### Calculated maximum gap near the Fermi level and substitution energy for arsenic-doped crystals

Here are maximum gap near the Fermi level and substitution energy for 10 arsenic-doped crystals. None of these are measured. They were calculated with PBE+D3(BJ) in GPAW.

| crystal | crystal structure | defect | max. gap near the Fermi level (eV) | substitution energy (eV) |
|---|---|---|---|---|
| WMo2Se3S3 | Cm | As-doped, cell of 27 atoms | 0.610 | 1.299 |
| W2Se3S | P3m1 | As-doped, cell of 24 atoms | 0.516 | 1.970 |
| W2SeS3 | P-6m2 | As-doped, cell of 36 atoms | 0.506 | 2.139 |
| Sn3SeS5 | P3m1 | As-doped, cell of 36 atoms | 0.490 | 1.849 |
| MoSeS | P-6m2 | As-doped, cell of 24 atoms | 0.481 | 1.710 |
| GaSe | R3m | As-doped, cell of 28 atoms | 0.456 | 1.411 |
| Ga2TeSe | R3m | As-doped, −1% biaxial strain in the (0001) plane, cell of 28 atoms | 0.305 | 0.759 |
| SnSeS | P3m1 | As-doped, cell of 27 atoms | 0.253 | 1.602 |
| ZrHfS4 | P-3m1 | As-doped, +1.5% biaxial strain in the (0001) plane, cell of 24 atoms | 0.240 | 2.857 |
| Sn2SeS3 | P3m1 | As-doped, cell of 24 atoms | 0.206 | 1.843 |

As-doped ZrHfS4 has the highest substitution energy, at 2.857 eV. As-doped Ga2TeSe has the lowest, at 0.759 eV. There is no clear link between substitution energy and maximum gap near the Fermi level in these data.

We treat neutral defects only. Atoms are exchanged with the pure elements.